For 15 crystals of space group P4mm, the bulk modulus and transverse speed of sound shown below come from calculations with PBEsol, run in the unnamed code.

```
crystal    bulk modulus (GPa)  transverse speed of sound (km/s)
Hf2TaWN2               174.56                               2.1
Th2AsIO2                43.12                               2.2
Th2PIO2                 49.47                               2.2
Pt2SiGe                183.16                               2.3
Ta2SeSN2               210.15                               2.4
Zr2TaWN2               169.95                               2.5
Al3NiPtIr              205.72                               2.6
CoCu2Mo                207.32                               3.0
Ti2TaWN2               238.65                               3.2
TiMoGe2                166.29                               3.4
HfTaNb2N4              320.86                               3.5
Ta2Si3Ge               184.43                               3.8
W2Si3Ge                220.93                               4.2
Nb2Si2CN               239.72                               4.6
ZrTi2NbN4              291.69                               5.0
```

- ZrTi2NbN4 tops the list for transverse speed of sound with 5.0 km/s, while Hf2TaWN2 comes last with 2.1 km/s.
- As a rule, transverse speed of sound and bulk modulus rise together in this table.
- Not every pair fits. With a transverse speed of sound of 3.4 km/s, TiMoGe2 is ahead of Ta2SeSN2 at 2.4 km/s, but its bulk modulus of 166.29 GPa is lower than the 210.15 GPa of Ta2SeSN2.
- Among the 3 crystals that contain niobium, the mean transverse speed of sound is 4.4 km/s. For all the others it is 2.8 km/s.
- Consider Ti2TaWN2 3.2 km/s, Zr2TaWN2 2.5 km/s, Hf2TaWN2 2.1 km/s. Each step replaces one element by the one below it in the periodic table, and each step lowers the transverse speed of sound.

Not every crystal listed here is guaranteed to be makeable. Calculations of this kind cannot settle that, and some exist only on paper.